# Crystals of space group R-3 that contain oxygen, calculated mean nearest-neighbour distance and bulk modulus

For 11 crystals of space group R-3 that contain oxygen we have calculated the mean nearest-neighbour distance and bulk modulus with CHGNet 0.3.0, and the runs were done in the chgnet package. The results are tabulated below.

```
crystal,mean nearest-neighbour distance (Å),bulk modulus (GPa)
Mn3SO6,1.86,208
Li2NbVO6,1.94,138
HfNiO3,2.05,136
Ga2O3,1.94,136
In6MoO12,2.05,133
La2CdNiO6,2.03,132
Li2NbSbO6,2.00,129
Li2TaSbO6,2.00,124
Na2VOsO6,2.00,123
Na2TaOsO6,2.06,116
Sr3TeO6,2.13,95
```

Taken across the table, the crystals with the higher bulk modulus mostly show the smaller mean nearest-neighbour distance. Compare HfNiO3 and Li2NbSbO6. Although HfNiO3 has the higher bulk modulus (136 GPa, with 129 GPa for Li2NbSbO6), its mean nearest-neighbour distance is larger, at 2.05 Å against 2.00 Å. In6MoO12 and Na2VOsO6 also break the pattern. Although In6MoO12 has a higher bulk modulus than Na2VOsO6 (133 GPa and 123 GPa respectively), its mean nearest-neighbour distance is larger: 2.05 Å, compared with 2.00 Å. The highest bulk modulus in the table belongs to Mn3SO6 (208 GPa), and the lowest to Sr3TeO6 (95 GPa).